Elastic constant C12, elastic constant C44 and formation energy results for crystals of space group P3m1 that contain oxygen

For 15 crystals of space group P3m1 that contain oxygen, the elastic constant C12, elastic constant C44 and formation energy were calculated at the PBEsol level in VASP 6.6.1. The results are tabulated below. The mean atomic mass was not a result of the calculations. It followed from the chemical formula.

| crystal | C12 (GPa) | mean atomic mass (u) | C44 (GPa) | formation energy (eV/atom) |
|---|---|---|---|---|
| ZrHfCO | 118.5 | 74.4 | 101 | -1.847 |
| NbVCO | 148.9 | 43.0 | 84 | -1.220 |
| ScInO3 | 160.9 | 41.6 | 74 | -2.540 |
| LaYO3 | 144.8 | 55.2 | 72 | -3.562 |
| LaEuO3 | 126.3 | 67.8 | 67 | -3.250 |
| Mg4TiSiO8 | 75.9 | 21.5 | 56 | -2.877 |
| MgBeO2 | 116.3 | 16.3 | 46 | -2.588 |
| MgZn2O3 | 108.8 | 33.8 | 36 | -1.898 |
| ScAlO3 | 121.5 | 24.0 | 34 | -3.211 |
| MgZn8CdO10 | 114.6 | 41.0 | 31 | -1.549 |
| MgZn4CdO6 | 106.9 | 41.2 | 28 | -1.592 |
| MgZnHgO3 | 89.3 | 56.4 | 20 | -1.431 |
| ZnCdO2 | 92.5 | 52.4 | 18 | -1.207 |
| MgHgO2 | 76.2 | 64.2 | 11 | -1.424 |
| CaZn3O4 | 97.3 | 37.5 | 7 | -1.777 |

A higher elastic constant C44 mostly went together with a higher elastic constant C12. Against the tendency, Mg4TiSiO8 shows a higher elastic constant C44 than MgZn4CdO6 (56 GPa vs. 28 GPa), while its elastic constant C12 is lower (75.9 GPa vs. 106.9 GPa).

The 6 crystals that contain zinc had a mean elastic constant C44 of 23 GPa, the others one of 61 GPa. The elastic constant C44 ranged from 7 GPa for CaZn3O4 to 101 GPa for ZrHfCO.